We calculate the mean nearest-neighbour distance and band gap of 11 crystals that contain aluminium with optPBE-vdW, running VASP, and collect the results in this table.

```
crystal    structure  mean nearest-neighbour distance (Å)  band gap (eV)
ScAl3N4         Amm2                                1.913            3.1
Ti6AlNi         Pm-3                                2.540            0.0
Al3Cu2         P-3m1                                2.482            0.0
Sc3AlN4         Amm2                                2.011            2.3
BaAl3Cu         I4mm                                2.777            0.0
YAl2Cu3O6       C2/m                                1.920            1.9
Ti2AlC      P6_3/mmc                                2.311            0.0
AlN         P4_2/mnm                                1.878            3.9
AlSiTe          R-3m                                2.525            1.1
Al3Ru2         P-3m1                                2.514            0.0
LiAlS2         I-42d                                2.319            3.7
```

- The table's largest mean nearest-neighbour distance belongs to BaAl3Cu (2.777 Å), its smallest to AlN (1.878 Å).
- In most cases, a crystal whose mean nearest-neighbour distance is larger has a smaller band gap.
- AlSiTe breaks the pattern relative to Ti2AlC. Its mean nearest-neighbour distance is larger (2.525 Å against 2.311 Å), while its band gap is larger (1.1 eV against 0.0 eV).
- One more exception comes from LiAlS2 and YAl2Cu3O6. Although LiAlS2 has the larger mean nearest-neighbour distance, 2.319 Å compared with 1.920 Å, its band gap of 3.7 eV is larger than the 1.9 eV of YAl2Cu3O6.
- With mean nearest-neighbour distances of 2.311 Å and 2.319 Å, Ti2AlC and LiAlS2 are almost alike in this respect. Their band gaps, 0.0 eV and 3.7 eV, are not.